### Computed bulk modulus, minimum optical phonon frequency, mean nearest-neighbour distance and elastic constant C44, crystals that contain molybdenum

Below are calculated values of bulk modulus, minimum optical phonon frequency, mean nearest-neighbour distance and elastic constant C44 for 9 crystals that contain molybdenum. All calculations used SevenNet-l3i5 in SevenNet 0.13.0.

| crystal | structure | bulk modulus (GPa) | min. optical phonon at Γ (cm⁻¹) | mean nearest-neighbour distance (Å) | C44 (GPa) |
|---|---|---|---|---|---|
| CsLiMoO4 | F-43m | 32 | -75 | 2.0649 | 17.0 |
| Ti4AlMo2Sn | R-3m | 147 | 80 | 2.6295 | 17.0 |
| MnCoMo2Ge2 | P3m1 | 176 | 85 | 2.4917 | 28.2 |
| Ti3Co8Mo | R3m | 211 | 45 | 2.4683 | 71.4 |
| Ti3Mo3Si2C4 | P3m1 | 214 | 50 | 2.2064 | 78.1 |
| Ta2Mo2CN | I-4m2 | 225 | 97 | 2.1382 | 64.3 |
| ZrMoN2 | P-6 | 261 | 72 | 2.1482 | 69.9 |
| CrWMoN3 | R32 | 314 | -98 | 2.1368 | 102.1 |
| NbMoN2 | P-6m2 | 321 | 114 | 2.1707 | 93.9 |

As a rule, the bulk modulus is higher for the crystals whose elastic constant C44 is higher. Compare Ti3Co8Mo and Ta2Mo2CN. The elastic constant C44 is 71.4 GPa for Ti3Co8Mo and 64.3 GPa for Ta2Mo2CN, and the bulk modulus is 211 GPa for Ti3Co8Mo and 225 GPa for Ta2Mo2CN. The crystal with the higher elastic constant C44 thus has the lower bulk modulus, against the tendency. The 4 crystals that contain nitrogen have a mean elastic constant C44 of 82.5 GPa. The others average 42.3 GPa. In the table below, negative phonon frequencies denote imaginary modes. An imaginary mode indicates that the structure is not stable in this form.